This entry collects calculated values of the mean nearest-neighbour distance and density for 20 elemental crystals. All calculations were carried out in SIESTA at the vdW-DF level.

| crystal | structure | mean nearest-neighbour distance (Å) | density (g/cm³) |
|---|---|---|---|
| Ba | bcc | 4.2069 | 3.98 |
| Sr | bcc | 4.0793 | 2.78 |
| Ca | fcc | 3.8847 | 1.61 |
| Na | bcc | 3.6443 | 1.02 |
| Li | R-3m | 3.0472 | 0.57 |
| Ta | fcc | 3.0023 | 15.70 |
| Ti | hcp | 2.9032 | 4.45 |
| Al | fcc | 2.8904 | 2.62 |
| W | fcc | 2.8767 | 18.13 |
| Pt | fcc | 2.8544 | 19.70 |
| Pd | fcc | 2.8433 | 10.87 |
| W | bcc | 2.7822 | 18.41 |
| Ti | P6/mmm | 2.7300 | 4.52 |
| Cu | fcc | 2.6061 | 8.43 |
| Co | fcc | 2.5253 | 8.59 |
| Be | hcp | 2.2119 | 1.89 |
| S | P3_221 | 2.1397 | 2.04 |
| C | R-3m | 1.4413 | 2.27 |
| N | P4_2/mnm | 1.1355 | 1.14 |
| N | Pa-3 | 1.1353 | 1.14 |

The highest density in the table belongs to Pt (19.70 g/cm³), the lowest to Li (0.57 g/cm³). Within this table, the mean nearest-neighbour distance and the density show no clear relation to each other. Al and W (fcc) have nearly the same mean nearest-neighbour distance, 2.8904 Å and 2.8767 Å, yet differ clearly in density, with 2.62 g/cm³ against 18.13 g/cm³.